# Calculated formation energy and volume per atom of crystals of three elements

I calculated the formation energy and volume per atom of 14 crystals of three elements with MACE-MPA-0, using MACE, and collected the results in the table below.

```
crystal	structure	formation energy (eV/atom)	volume per atom (Å³)
PtTeSe	P3m1	-0.4018	23.881
ZnSn3S4	P3m1	-0.4097	31.864
NaGaTe2	I-42d	-0.6201	34.505
Ta2RuN3	P3	-0.6286	10.998
EuPtGe3	I4mm	-0.6666	20.708
TmInAu2	Heusler	-0.7029	20.999
Zn3SeS2	Imm2	-0.7792	21.333
ZrTi3Si4	Pm	-0.7891	15.563
TaAlN2	P3m1	-0.9758	11.804
Zr2AlN	P6_3/mmc	-1.0879	16.454
Rb4SiO4	P-1	-2.0648	20.899
Y2AuO4	I4/mmm	-2.5137	14.009
Zr3N2O3	Cmc2_1	-2.6276	14.803
HfTa3O8	I4/mmm	-2.8091	10.553
```

I see a tendency for crystals with a higher formation energy to have a larger volume per atom too, with some exceptions. Compare Ta2RuN3 with Rb4SiO4. With -0.6286 eV/atom against -2.0648 eV/atom, Ta2RuN3 has a higher formation energy, yet its volume per atom of 10.998 Å³ is smaller than the 20.899 Å³ of Rb4SiO4. Although NaGaTe2 (-0.6201 eV/atom) and Ta2RuN3 (-0.6286 eV/atom) are close in formation energy, their volume per atom differs clearly, with 34.505 Å³ for NaGaTe2 against 10.998 Å³ for Ta2RuN3. Averaged over the 4 crystals that contain oxygen, the formation energy is -2.5038 eV/atom. For the rest it is -0.7062 eV/atom. The formation energy is highest for PtTeSe, at -0.4018 eV/atom, and lowest for HfTa3O8, at -2.8091 eV/atom.